Bulk modulus and Poisson's ratio of crystals that contain magnesium

For 9 crystals that contain magnesium we calculated the bulk modulus and Poisson's ratio with PET-OMat-S, using UPET 0.3.1. The results are collected in the table below.

| crystal | bulk modulus (GPa) | Poisson's ratio |
|---|---|---|
| Mg5SeS4 (Cm) | 52.2 | 0.3435 |
| MgHg2S3 (Imm2) | 51.1 | 0.3459 |
| MgSiSbAs (P-4) | 46.0 | 0.3026 |
| MgZnCd2Te4 (Ama2) | 35.8 | 0.3217 |
| MgSc2N (P6_3/mmc) | 74.0 | 0.2915 |
| MgSc4ZnSe8 (F-43m) | 58.1 | 0.3306 |
| LiMgPdSn (P-42m) | 67.2 | 0.3060 |
| BaCaMg4Bi4 (P2/m) | 32.4 | 0.2481 |
| MgCuS2 (P-4m2) | 65.4 | 0.4193 |

At 0.4193, the Poisson's ratio of MgCuS2 is the highest in the set. The lowest value, 0.2481, belongs to BaCaMg4Bi4. Within this set, the Poisson's ratio does not vary with the bulk modulus in any systematic way. The mean Poisson's ratio is 0.3696 for the 3 crystals that contain sulfur and 0.3001 for those that do not.